Computed Young's modulus and minimum optical phonon frequency of crystals that contain thorium

For 10 crystals that contain thorium we calculated the Young's modulus and minimum optical phonon frequency with PET-OMat-S in UPET 0.3.1, and the table collects the results.

```
crystal      structure  Young's modulus (GPa)  min. optical phonon at Γ (cm⁻¹)
Th2Ag           I4/mcm                  49.38                            47.94
ThPt2Ge2        P4/nmm                  66.82                            19.35
ThInTe          P4/nmm                  76.70                            50.85
ThRu2Sn2        I4/mmm                  85.81                            23.31
ThPt5           P6/mmm                 200.05                            17.34
ThRu2Si2        I4/mmm                 221.51                           103.48
ThCu2           P6/mmm                  69.58                           118.66
ThRu2Ge2        I4/mmm                 181.77                            81.05
ThPtSn    half-Heusler                 112.72                           108.08
ThRu3Si2        P6/mmm                 261.57                            13.59
```

Of all the crystals here, ThCu2 has the highest minimum optical phonon frequency, at 118.66 cm⁻¹, and ThRu3Si2 has the lowest, at 13.59 cm⁻¹. Sorting by Young's modulus tells you little about the minimum optical phonon frequency. The two don't follow each other in any obvious way in this set. Going down a group gives a clean trend here: ThRu2Si2 103.48 cm⁻¹, ThRu2Ge2 81.05 cm⁻¹, ThRu2Sn2 23.31 cm⁻¹. The minimum optical phonon frequency goes down each time.